## Films that contain iridium: work function and surface energy

The table below gives the work function and surface energy of 8 films that contain iridium. I calculated all values with r2SCAN in VASP 6.6.1.

| crystal | crystal structure | film | work function (eV) | surface energy (J/m²) |
|---|---|---|---|---|
| YIr(110) | CsCl type | 19.1 Å | 3.80 | 1.6 |
| NiIrSn4(101) | P4/mmm | 7.2 Å | 4.33 | 0.7 |
| Al3Ir(11-20) | R-3m | 7.2 Å | 4.34 | 1.6 |
| Ti2NiIrSi2(100) | Pmn2_1 | 7.4 Å | 4.55 | 2.6 |
| Ir3W(10-10) | P6_3/mmc | 4.8 Å | 5.01 | 3.1 |
| IrRuSi2(110) | P4/mmm | 6.3 Å | 5.03 | 0.8 |
| IrSi2(111) | fluorite | 6.6 Å | 5.13 | 1.1 |
| IrW(001) | Pmma | 4.8 Å | 5.15 | 2.6 |

The surface energy ranges from 0.7 J/m² for NiIrSn4(101) to 3.1 J/m² for Ir3W(10-10). The surface energy does not follow the work function in any evident way here.